For 11 crystals that contain tantalum, the table gives densities of states near the Fermi level as calculated with LDA in FLEUR. The crystal structures were relaxed beforehand with another method, r2SCAN. The mean atomic mass needs no calculation of the crystal, since the formula fixes it.

| crystal | structure | DOS within 0.2 eV of the Fermi level (states/eV per atom) | mean atomic mass (u) |
|---|---|---|---|
| Ta6AlNi | Pm-3 | 1.384 | 146.4 |
| Hf2TaVSi4 | Pmmm | 0.542 | 87.7 |
| TiTaMo2Si4 | Pmm2 | 0.462 | 66.6 |
| HfTaVN3 | P-6 | 0.349 | 75.4 |
| TaSi2 | Fddd | 0.269 | 79.0 |
| TiTaSi4 | F222 | 0.263 | 56.9 |
| TaWO4 | I-4m2 | 0.229 | 71.5 |
| TaN | wurtzite | 0.222 | 97.5 |
| Ba2ZrTaO6 | Fm-3m | 0.193 | 64.3 |
| Ta4NbN5 | P-6m2 | 0.051 | 88.7 |
| TaN | WC type | 0.037 | 97.5 |

Comparing the mean atomic mass with the density of states near the Fermi level row by row gives no clear pattern. With 1.384 states/eV per atom, Ta6AlNi has the highest density of states near the Fermi level in the table, while TaN (WC type) has the lowest, 0.037 states/eV per atom.

Whether every crystal here can actually be made is not shown by these calculations. Some are known only on paper.